Computed band gaps for crystals of space group P2

The table lists the band gaps of 13 crystals of space group P2, calculated with PBE in GPAW. Unlike the other columns, the mean atomic mass does not come from the calculations but from the formula.

| crystal | mean atomic mass (u) | band gap (eV) |
|---|---|---|
| SiGeO4 | 27.5 | 4.2 |
| HfSi3O8 | 32.6 | 4.7 |
| MgCdMo2O8 | 38.1 | 2.4 |
| HfSiO4 | 45.1 | 4.8 |
| MgCdWMoO8 | 45.4 | 2.6 |
| Y2TaNbO8 | 48.3 | 3.6 |
| FeCoW2O8 | 50.9 | 0.0 |
| Hf2SiSnO8 | 52.6 | 3.6 |
| GeSnBi2Sb2S8 | 79.2 | 0.0 |
| HfSiGeSe6 | 83.7 | 0.7 |
| GeSnBi2Sb2Se8 | 106.0 | 0.0 |
| GaGeBiTe4 | 123.1 | 0.0 |
| GeSnBi2Sb2Te8 | 133.8 | 0.0 |

Across the table, the mean atomic mass largely falls as the band gap rises. The trend does not hold for HfSiGeSe6 compared with FeCoW2O8. With a band gap of 0.7 eV against 0.0 eV, HfSiGeSe6 still has the higher mean atomic mass, 83.7 u against 50.9 u. Crystals that contain oxygen, 8 in total, average 3.2 eV in band gap. The remaining crystals average 0.1 eV.

Measured band gaps are usually larger than those from PBE. Synthesisability is outside the scope of these calculations, and some entries are hypothetical.